Point defects in crystals that contain tantalum and their distance to the site's neighbours and change in volume per atom

For 11 point defects in crystals that contain tantalum, the table gives distance to the site's neighbours and change in volume per atom. The values come from r2SCAN calculations run in the unnamed plane-wave code.

```
crystal    crystal structure                      defect  mean distance to neighbours (Å)  change in volume (%)
TaNb3C3                  R3m   W-doped, cell of 28 atoms                             2.09                  −0.7
Li2TaNbO6                 R3   W-doped, cell of 40 atoms                             1.95                  −0.3
TaV2             cubic Laves  Sc-doped, cell of 24 atoms                             3.04                   1.3
Ta3Au                  Pm-3n   V-doped, cell of 32 atoms                             3.00                  −0.7
Ta2SiGe                 Imm2  Ga-doped, cell of 32 atoms                             2.87                   0.2
TaNbN2                  Imm2                        5% B                             2.24                   0.7
Ta3VO10                 Amm2  Mo-doped, cell of 42 atoms                             1.87                   1.9
Ta5W4Mo               P4/mmm  Zr-doped, cell of 40 atoms                             2.83                   0.5
TaW2Si6                 C2/m  Hf-doped, cell of 45 atoms                             2.69                   0.7
TaNbP2                    Cm  Ge-doped, cell of 36 atoms                             2.59                   0.6
YScTa2O8                  P2  Hf-doped, cell of 48 atoms                             2.12                  −0.2
```

The distance to the site's neighbours barely separates Sc-doped TaV2 (3.04 Å) from V-doped Ta3Au (3.00 Å), whereas the change in volume per atom does: 1.3 % against −0.7 %. Change in volume per atom does not follow distance to the site's neighbours in any clear way here.